**Calculated values of Debye temperature and minimum direct gap for crystals of space group P3m1**

For 8 crystals of space group P3m1, the table gives the Debye temperature and minimum direct gap as we calculate them with PBE, using VASP 6.6.1.

| crystal | elastic Debye temperature (K) | minimum direct gap (eV) |
|---|---|---|
| AlBP2 | 687.3 | 1.21 |
| Mg3ZnO4 | 535.8 | 2.08 |
| YGaO3 | 398.7 | 1.16 |
| Ga2AsP | 366.9 | 0.70 |
| YInN2 | 338.0 | 0.81 |
| Mg3Zn2CdSe6 | 234.7 | 1.22 |
| MgCd3Te2S2 | 191.5 | 0.26 |
| ZnCd2Te2Se | 181.3 | 0.37 |

The Debye temperature tends to rise with the minimum direct gap: where the minimum direct gap is larger, the Debye temperature is mostly higher too. Mg3Zn2CdSe6 and YGaO3 go against this tendency. The minimum direct gap of Mg3Zn2CdSe6 is larger (1.22 eV against 1.16 eV), yet its Debye temperature is lower (234.7 K against 398.7 K). Mg3ZnO4 has the largest minimum direct gap in the table, 2.08 eV, and MgCd3Te2S2 has the smallest minimum direct gap, 0.26 eV.